## Crystals that contain sodium: electronic permittivity, static permittivity and effective electron mass

Recorded below are the electronic permittivity, static permittivity and effective electron mass of 11 crystals that contain sodium. Every value was calculated with PBEsol using Quantum ESPRESSO.

| crystal | structure | electronic relative permittivity | static relative permittivity | electron mass (mₑ) |
|---|---|---|---|---|
| NaBiS2 | R-3m | 8.64 | 36.0 | 0.234 |
| NaSrP | half-Heusler | 6.11 | 10.1 | 0.210 |
| NaLi3Te2 | Pn-3m | 4.85 | 9.7 | 0.369 |
| Na3CaYSe4 | P-43m | 4.39 | 7.6 | 0.377 |
| NaLi3I4 | Pm-3m | 4.05 | 18.2 | 0.286 |
| NaAgCl2 | P4/mmm | 4.01 | 9.7 | 0.294 |
| CsKNaAlH6 | F-43m | 3.67 | 9.3 | 0.385 |
| NaReO4 | I4_1/a | 3.09 | 7.7 | 3.121 |
| Cs2NaInCl6 | Fm-3m | 2.98 | 8.8 | 0.425 |
| Na3LiI4 | P-43m | 2.80 | 4.5 | 0.345 |
| NaBiF6 | Fm-3m | 1.90 | 3.8 | 1.098 |

Sorting the table by static permittivity shows the electronic permittivity increasing for the most part. An exception is CsKNaAlH6: its static permittivity is higher than that of Na3CaYSe4 (9.3 against 7.6), yet its electronic permittivity is lower (3.67 against 4.39). Another exception is found for NaLi3I4 and NaLi3Te2. The static permittivity of NaLi3I4 (18.2) is higher than that of NaLi3Te2 (9.7), whereas the electronic permittivity of NaLi3I4, at 4.05, is lower than the 4.85 obtained for NaLi3Te2. The electronic permittivity ranges from 1.90 for NaBiF6 to 8.64 for NaBiS2.

These results do not indicate which of the crystals can be prepared. Some of them have so far existed only on paper.